**Crystals of space group Pmm2 that contain nitrogen: formation energy and bulk modulus**

This file holds formation energy and bulk modulus for 6 crystals of space group Pmm2 that contain nitrogen. The values come from r2SCAN calculations run in VASP 6.6.1.

| crystal | formation energy (eV/atom) | bulk modulus (GPa) |
|---|---|---|
| AlGaSbN | -0.218 | 61 |
| In4SbP2N | -0.148 | 68 |
| AlGaPN | -0.628 | 128 |
| TiNbN2 | -1.469 | 295 |
| TiMoN2 | -1.262 | 334 |
| TiWN2 | -1.202 | 348 |

The highest formation energy belongs to In4SbP2N (-0.148 eV/atom). The lowest formation energy belongs to TiNbN2 (-1.469 eV/atom). As a rule of thumb, a higher bulk modulus comes with a lower formation energy in this table. Some crystals do not follow it.

One exception is TiWN2. It has a higher bulk modulus than TiNbN2 (348 GPa against 295 GPa), but its formation energy is higher (-1.202 eV/atom against -1.469 eV/atom). For the 3 crystals that contain titanium, the formation energy averages -1.311 eV/atom. For the remaining crystals it averages -0.331 eV/atom.